**Crystals of space group P-43m: band gap and mean nearest-neighbour distance**

For this report I calculated the band gap and mean nearest-neighbour distance of 7 crystals of space group P-43m, using PBEsol in VASP, and the results are gathered in the table below.

| crystal | band gap (eV) | mean nearest-neighbour distance (Å) |
|---|---|---|
| Be3CdSe4 | 2.623 | 2.305 |
| Rb4GeS4 | 2.217 | 2.692 |
| Na3VTe4 | 1.005 | 2.724 |
| Ti4H3F5 | 0.000 | 2.064 |
| Ti4GeC3 | 0.000 | 2.101 |
| In4BiSb3 | 0.000 | 2.839 |
| Mg3Pd3As4 | 0.000 | 2.545 |

Looking at the mean nearest-neighbour distance, the two ends of the range are In4BiSb3 at 2.839 Å and Ti4H3F5 at 2.064 Å. I could not find a clear connection between the band gap and the mean nearest-neighbour distance in these results.